Each row of the table is one of 18 films that contain silicon. The columns give mean nearest-neighbour distance and surface energy, calculated with PET-OMat-S and the program UPET 0.3.1.

| crystal | crystal structure | film | mean nearest-neighbour distance (Å) | surface energy (J/m²) |
|---|---|---|---|---|
| CoNiSi2(010) | Pmc2_1 | 11.6 Å | 2.26 | 2.9 |
| TiSi(100) | Pnma | 9.7 Å | 2.47 | 2.3 |
| TiNiSi(110) | half-Heusler | 3.9 Å | 2.29 | 2.1 |
| Co3NiSi2(010) | P2_1/m | 3.7 Å | 2.35 | 2.1 |
| CrCo2Si(110) | Heusler | 6.0 Å | 2.37 | 2.1 |
| ZrFePdSi2(100) | I-4m2 | 5.8 Å | 2.44 | 1.9 |
| HfTiSi4(010) | Amm2 | 3.6 Å | 2.47 | 1.9 |
| Ti2Si3Ge(100) | C2 | 6.3 Å | 2.56 | 1.7 |
| TaSiGe(001) | C2 | 13.3 Å | 2.61 | 1.7 |
| WMoSi2Ge2(010) | Amm2 | 4.6 Å | 2.54 | 1.7 |
| TaSi2SnC2(11-20) | P3m1 | 7.8 Å | 2.03 | 1.6 |
| ScHfSi(10-10) | P6_3/mmc | 8.1 Å | 2.79 | 1.5 |
| CoNiSi4(100) | Pmmn | 7.5 Å | 2.31 | 1.5 |
| Pt2Si(100) | I4/mmm | 9.9 Å | 2.46 | 1.5 |
| NiPtSiGe(010) | P2_1/m | 5.4 Å | 2.33 | 1.3 |
| Y2Sc2Si3(11-20) | P-6m2 | 11.8 Å | 2.66 | 0.9 |
| CaSi2(11-20) | R-3m | 3.9 Å | 2.52 | 0.8 |
| Si3Ge4C(11-20) | P3m1 | 5.6 Å | 2.25 | 0.5 |

We look for a trend between the mean nearest-neighbour distance and the surface energy. This table shows none. For CoNiSi2(010) and Si3Ge4C(11-20), the mean nearest-neighbour distance is almost the same, at 2.26 Å and 2.25 Å. The surface energy is clearly different. It is 2.9 J/m² for CoNiSi2(010) and 0.5 J/m² for Si3Ge4C(11-20). We now average the surface energy over two groups. For the 4 crystals that contain cobalt, the mean is 2.1 J/m². For all others it is 1.5 J/m². For CoNiSi2(010) the surface energy is 2.9 J/m², the highest value in the table. For Si3Ge4C(11-20) it is 0.5 J/m², the lowest value.